Here we compare 12 crystals that contain iron by their maximum atomic spin moments. The values are not measured but calculated, with LDA in GPAW. The geometries were not relaxed with the method used here but beforehand with PBE. Note the difference in kind: the mean atomic mass comes from the formula, not from the calculations.

<table>
<tr><th>crystal</th><th>mean atomic mass (u)</th><th>max. spin moment of an atom (μB)</th></tr>
<tr><td>Zn2FeRu3Pb2 (I4mm)</td><td>113.03</td><td>2.42</td></tr>
<tr><td>HfFe (WC type)</td><td>117.17</td><td>1.11</td></tr>
<tr><td>Li4Fe3MoP4 (Amm2)</td><td>34.60</td><td>1.01</td></tr>
<tr><td>FeSe (NiAs type)</td><td>67.41</td><td>2.07</td></tr>
<tr><td>FeGe (NiAs type)</td><td>64.24</td><td>1.52</td></tr>
<tr><td>FeMo (CsCl type)</td><td>75.90</td><td>1.76</td></tr>
<tr><td>HfTaFe4 (P6_3mc)</td><td>97.14</td><td>1.39</td></tr>
<tr><td>FeCo2Ge (Heusler)</td><td>61.59</td><td>2.70</td></tr>
<tr><td>Fe4Te3Se (Fmm2)</td><td>85.64</td><td>1.77</td></tr>
<tr><td>MnFeCo3Ni3 (P-4m2)</td><td>57.96</td><td>2.62</td></tr>
<tr><td>Fe2Ni3Pd2Pt (Pmm2)</td><td>86.96</td><td>2.99</td></tr>
<tr><td>FePt2Ir (Heusler)</td><td>159.56</td><td>2.85</td></tr>
</table>

The maximum atomic spin moment ranges from 1.01 μB for Li4Fe3MoP4 to 2.99 μB for Fe2Ni3Pd2Pt. Knowing the mean atomic mass of a crystal in this table tells us little about its maximum atomic spin moment. Compare Fe4Te3Se and Fe2Ni3Pd2Pt. Their mean atomic mass is almost equal, at 85.64 u and 86.96 u, whereas the maximum atomic spin moment is 1.77 μB for the one and 2.99 μB for the other.